This table collects maximum zone-centre phonon frequency without LO shift, minimum optical phonon frequency, density and volume per atom for 19 crystals with the cubic Laves structure, all obtained from MACE-MPA-0 calculations in MACE 0.3.16.

| crystal | max. phonon at Γ, no LO shift (cm⁻¹) | min. optical phonon at Γ (cm⁻¹) | density (g/cm³) | volume per atom (Å³) |
|---|---|---|---|---|
| ZrCr2 | 318 | 177.4 | 7.04 | 15.357 |
| YAl2 | 317 | 113.9 | 3.88 | 20.373 |
| LuMg2 | 304 | 49.2 | 4.93 | 25.077 |
| NbZn2 | 296 | 104.0 | 8.16 | 15.176 |
| ZrCo2 | 278 | 104.9 | 8.33 | 13.888 |
| CaRh2 | 239 | 84.9 | 7.45 | 18.261 |
| V2Mo | 227 | 136.6 | 7.71 | 14.196 |
| HfMo2 | 223 | 101.9 | 11.44 | 17.922 |
| CaPd2 | 220 | 66.8 | 7.21 | 19.422 |
| HfW2 | 216 | 104.6 | 16.32 | 18.520 |
| LaNi2 | 193 | 89.9 | 8.57 | 16.562 |
| ZrZn2 | 190 | 92.8 | 7.36 | 16.695 |
| ZrW2 | 188 | 95.3 | 13.50 | 18.816 |
| YSn2 | 184 | -64.5 | 6.53 | 27.675 |
| TiTa2 | 182 | 40.7 | 11.79 | 19.240 |
| NaAu2 | 175 | 48.4 | 10.92 | 21.136 |
| ZrV2 | 144 | -26.0 | 6.45 | 16.585 |
| ZrTa2 | 108 | 52.6 | 12.36 | 20.285 |
| NaBi2 | 81 | -27.9 | 7.15 | 34.115 |

As a rule, the volume per atom is smaller for the crystals whose minimum optical phonon frequency is higher. Compare YAl2 and ZrV2. The minimum optical phonon frequency is 113.9 cm⁻¹ for YAl2 and -26.0 cm⁻¹ for ZrV2, and the volume per atom is 20.373 Å³ for YAl2 and 16.585 Å³ for ZrV2. The crystal with the higher minimum optical phonon frequency thus has the larger volume per atom, against the tendency.

Convention for the table: an imaginary phonon frequency is reported as a negative number. Its presence means the structure, in this form, is not stable.